Here we look at 13 crystals that contain carbon. Their mean nearest-neighbour distances were calculated with r2SCAN, using the unnamed code, and are collected in the table. The mean atomic mass is taken from the formula, not computed in the calculations.

| crystal | mean nearest-neighbour distance (Å) | mean atomic mass (u) |
|---|---|---|
| Ti4InSnC2 (P-6m2) | 2.34 | 56.13 |
| Zr4CN3 (Cmmm) | 2.30 | 52.37 |
| Zr2Hf4C3N3 (Cm) | 2.27 | 81.21 |
| ZrTiC2 (P4/mmm) | 2.26 | 40.78 |
| Si7Ge4C (Cm) | 2.24 | 41.59 |
| Hf2VCN2 (P3m1) | 2.17 | 74.66 |
| SnGeSiC (Pmm2) | 2.11 | 57.86 |
| YAlCO (P6_3mc) | 2.00 | 35.97 |
| Si2C (P3m1) | 1.97 | 22.73 |
| TaNbSi2C4 (P3m1) | 1.96 | 47.26 |
| Si4SnC5 (P3m1) | 1.90 | 29.11 |
| Si2CN4 (P2_1/m) | 1.58 | 17.74 |
| CuC6 (P6/mmm) | 1.57 | 19.37 |

Of the crystals in the table, Ti4InSnC2 has the largest mean nearest-neighbour distance, 2.34 Å, and CuC6 the smallest, 1.57 Å. As a rule, the mean nearest-neighbour distance and the mean atomic mass rise together here, although the rule need not hold for every pair. A case that runs against it is Zr4CN3, whose mean nearest-neighbour distance of 2.30 Å exceeds the 2.17 Å of Hf2VCN2, while its mean atomic mass of 52.37 u is lower than the value for Hf2VCN2, 74.66 u. With mean nearest-neighbour distances of 2.27 Å and 2.24 Å, Zr2Hf4C3N3 and Si7Ge4C are close in mean nearest-neighbour distance, but their mean atomic masses (81.21 u and 41.59 u) are not.